The table lists 8 crystals of space group R-3m together with their elastic constant C11 and density, calculated with PET-OMat-S in UPET 0.3.1.

| crystal | C11 (GPa) | density (g/cm³) |
|---|---|---|
| AlCo3SnS2 | 219.30 | 6.251 |
| GdYSb2 | 93.63 | 6.689 |
| Al2Ni3P | 233.67 | 5.979 |
| Sc3N2 | 265.39 | 3.762 |
| Co3Cu4 | 291.53 | 8.989 |
| Ti3Co4Cu | 265.48 | 7.367 |
| Zr2Rh3Mo | 297.00 | 9.549 |
| Fe6GeAs | 266.90 | 8.635 |

A higher elastic constant C11 goes, as a rule, with a higher density. The tendency does not hold for Sc3N2 and GdYSb2. With an elastic constant C11 of 265.39 GPa, Sc3N2 exceeds GdYSb2 (93.63 GPa), but the density of Sc3N2, 3.762 g/cm³, is lower than that of GdYSb2, 6.689 g/cm³. Although the elastic constant C11 of Sc3N2 (265.39 GPa) is close to that of Ti3Co4Cu (265.48 GPa), their density differs markedly: 3.762 g/cm³ against 7.367 g/cm³.